Table of density and mean nearest-neighbour distance for crystals of space group F-43m

Below are 12 crystals of space group F-43m with their density and mean nearest-neighbour distance. The values come from calculations with PET-OMAD-S, run in UPET. The mean atomic mass comes from the formula, not from the calculations.

```
crystal     density (g/cm³)  mean nearest-neighbour distance (Å)  mean atomic mass (u)
GaAgTe2                5.88                                 2.66                 108.2
GaAlSb2                4.90                                 2.65                  85.1
MgZnAgSn               6.87                                 2.92                  79.1
AlCu2Ag                8.08                                 2.59                  65.5
Li2AlPt                7.29                                 2.59                  59.0
KLaHfTiO6              6.53                                 2.13                  50.0
ZnCuRh4O8              7.28                                 2.00                  47.8
BaSrZrTiO6             5.79                                 2.15                  46.0
GaAlP2                 3.25                                 2.36                  39.7
CsKSiF6                3.32                                 2.01                  34.9
GaAlN2                 4.73                                 1.91                  31.2
Be4TeO7                4.06                                 1.66                  23.0
```

The mean nearest-neighbour distance is largest for MgZnAgSn (2.92 Å) and smallest for Be4TeO7 (1.66 Å). Crystals with a larger mean nearest-neighbour distance mostly have a higher mean atomic mass. Compare GaAlP2 and KLaHfTiO6. GaAlP2 has a larger mean nearest-neighbour distance, 2.36 Å against 2.13 Å. Yet its mean atomic mass is lower, 39.7 u against 50.0 u.